Calculations with PBEsol in GPAW provide the minimum direct gap and electron affinity of the 10 films that contain selenium shown in the table below. The crystal structures had been relaxed beforehand with PBE.

```
crystal           crystal structure                     film  minimum direct gap (eV)  electron affinity (eV)
NaAgSe(110)                       –  10 Å, Ag at the surface                     0.52                    5.08
Zn3Be3Se2S4(010)                 Cm                   11.2 Å                     2.88                    3.31
SrAgSeF(100)                 P4/nmm                    4.2 Å                     1.06                    3.42
Pb2SeS(11-20)                  R-3m                    4.3 Å                     1.78                    3.09
Cd3TeSeS(010)                  Imm2                    8.9 Å                     1.10                    4.37
Bi2SeO2(101)                 I4/mmm                   11.2 Å                     1.44                    3.20
NaLiSe(110)                       –  10 Å, Li at the surface                     2.34                    3.04
ZnCdTeSe(11-20)                P3m1                    8.7 Å                     1.46                    4.06
MgCdSe2(11-20)                 P3m1                    8.6 Å                     1.98                    4.12
InCuSe2(110)                  I-42d                    6.2 Å                     0.92                    4.45
```

The electron affinity and the minimum direct gap move in opposite directions in most cases, though not in every pair of crystals. One departure concerns MgCdSe2(11-20) and Bi2SeO2(101). With an electron affinity of 4.12 eV, MgCdSe2(11-20) exceeds Bi2SeO2(101) (3.20 eV), while its minimum direct gap, at 1.98 eV, is larger than that of Bi2SeO2(101), at 1.44 eV. The minimum direct gap ranges from 0.52 eV for NaAgSe(110) to 2.88 eV for Zn3Be3Se2S4(010).